The work function and density of states near the Fermi level shown in the table for 11 films with (11-20) faces are not measured but computed, using rev-vdW-DF2 as implemented in CP2K. It should be kept in mind that the geometries come from a prior relaxation with PBE.

```
crystal,crystal structure,film,work function (eV),DOS within 0.2 eV of the Fermi level (states/eV per atom)
CoPtO2(11-20),R-3m,4.3 Å,4.99,0.88
AlInBi2(11-20),R-3m,6.4 Å,4.23,0.74
Nb2MoCN2(11-20),P-6m2,7.4 Å,4.38,0.61
MoSiC2(11-20),P6_3mc,4.7 Å,4.90,0.33
VAlC2(11-20),P3m1,5.1 Å,4.34,0.38
LaY(11-20),R3m,7.4 Å,2.96,1.60
ZrMoN2(11-20),P-6m2,6.0 Å,3.81,0.89
HfNbC2(11-20),R-3m,6.4 Å,3.95,0.42
MoP(11-20),WC type,9.7 Å,4.89,0.91
Rh(11-20),hcp,9.5 Å,4.61,1.87
Cd3TeS2(11-20),P-3m1,6.0 Å,5.01,0.47
```

Knowing the density of states near the Fermi level of a crystal in this table tells us little about its work function, since the two are not related in any evident way. The work function ranges from 2.96 eV for LaY(11-20) up to 5.01 eV for Cd3TeS2(11-20), so these two crystals mark the smallest and the largest work function in the table.